Here we compare effective hole mass and formation energy for 20 crystals of space group R-3m. The values come from calculations with r2SCAN+rVV10, run in VASP.

\begin{tabular}{lrr}
\hline
crystal & hole mass (mₑ) & formation energy (eV/atom) \\
\hline
SnPbCl4 & 2.21 & -1.25 \\
NaTlO2 & 1.12 & -1.31 \\
LiAgCl2 & 1.03 & -1.36 \\
PbI2 & 1.00 & -1.01 \\
ZrNCl & 0.96 & -2.22 \\
LiYS2 & 0.90 & -2.19 \\
La2GeBr2 & 0.88 & -1.87 \\
NaTlS2 & 0.78 & -0.75 \\
LiYSe2 & 0.68 & -1.98 \\
AlAuO2 & 0.43 & -2.18 \\
ScInN2 & 0.42 & -1.13 \\
AlSiSe & 0.41 & -0.57 \\
LiYTe2 & 0.40 & -1.54 \\
AlSiTe & 0.35 & -0.29 \\
Pb4As2Te2S5 & 0.28 & -0.45 \\
As2Te2Se & 0.26 & -0.05 \\
SnBiSbTe4 & 0.16 & -0.23 \\
Pb4Sb2Te2S5 & 0.14 & -0.52 \\
SnSb2Te4 & 0.12 & -0.18 \\
GeSb2Te4 & 0.09 & 0.03 \\
\hline
\end{tabular}

Compare the two ends. SnPbCl4 shows the largest effective hole mass, 2.21 mₑ. GeSb2Te4 shows the smallest effective hole mass, 0.09 mₑ. Crystals with a larger effective hole mass mostly have a lower formation energy. The trend is not strict. SnPbCl4 goes against this. Its effective hole mass is larger than that of AlAuO2, 2.21 mₑ against 0.43 mₑ. Yet its formation energy is higher: -1.25 eV/atom against -2.18 eV/atom. Group the crystals by whether they contain chlorine. There are 3 that do, with a mean effective hole mass of 1.40 mₑ. The others have a mean of 0.50 mₑ. In the series LiYS2 0.90 mₑ, LiYSe2 0.68 mₑ, LiYTe2 0.40 mₑ, only one element is replaced, down the same group. The effective hole mass drops step by step.